# Table of band gap, density of states near the Fermi level and mean nearest-neighbour distance for crystals that contain gallium

The table covers 9 crystals that contain gallium. Its columns give the band gap, density of states near the Fermi level and mean nearest-neighbour distance. Every value comes from a calculation with r2SCAN in VASP 6.6.1.

```json
[
  {"crystal": "GaSbP2 (P-4m2)", "band gap (eV)": 0.000, "DOS within 0.2 eV of the Fermi level (states/eV per atom)": 0.428, "mean nearest-neighbour distance (Å)": 2.4592},
  {"crystal": "HfTi5Ga4 (P4/m)", "band gap (eV)": 0.000, "DOS within 0.2 eV of the Fermi level (states/eV per atom)": 1.022, "mean nearest-neighbour distance (Å)": 2.6089},
  {"crystal": "Ga4As2PN (R3m)", "band gap (eV)": 0.000, "DOS within 0.2 eV of the Fermi level (states/eV per atom)": 0.054, "mean nearest-neighbour distance (Å)": 2.2422},
  {"crystal": "SmGa3Pt (I-4m2)", "band gap (eV)": 0.000, "DOS within 0.2 eV of the Fermi level (states/eV per atom)": 0.963, "mean nearest-neighbour distance (Å)": 2.6711},
  {"crystal": "MnCr3GaIn (P4mm)", "band gap (eV)": 0.000, "DOS within 0.2 eV of the Fermi level (states/eV per atom)": 0.741, "mean nearest-neighbour distance (Å)": 2.4676},
  {"crystal": "Ce2GaSb4As (I4mm)", "band gap (eV)": 0.000, "DOS within 0.2 eV of the Fermi level (states/eV per atom)": 0.899, "mean nearest-neighbour distance (Å)": 3.1289},
  {"crystal": "Sc6GaTe2 (P-62m)", "band gap (eV)": 0.000, "DOS within 0.2 eV of the Fermi level (states/eV per atom)": 1.002, "mean nearest-neighbour distance (Å)": 2.8807},
  {"crystal": "Al3GaPd4 (R3)", "band gap (eV)": 0.000, "DOS within 0.2 eV of the Fermi level (states/eV per atom)": 0.234, "mean nearest-neighbour distance (Å)": 2.5515},
  {"crystal": "GaInSbP (P4mm)", "band gap (eV)": 0.000, "DOS within 0.2 eV of the Fermi level (states/eV per atom)": 0.326, "mean nearest-neighbour distance (Å)": 2.5986}
]
```

Crystals with a larger mean nearest-neighbour distance mostly have a higher density of states near the Fermi level as well. Ce2GaSb4As is an exception. Its mean nearest-neighbour distance is larger than that of HfTi5Ga4, 3.1289 Å against 2.6089 Å. Yet its density of states near the Fermi level is lower, 0.899 states/eV per atom against 1.022 states/eV per atom. In mean nearest-neighbour distance, Ce2GaSb4As leads the table with 3.1289 Å. Ga4As2PN comes last with 2.2422 Å.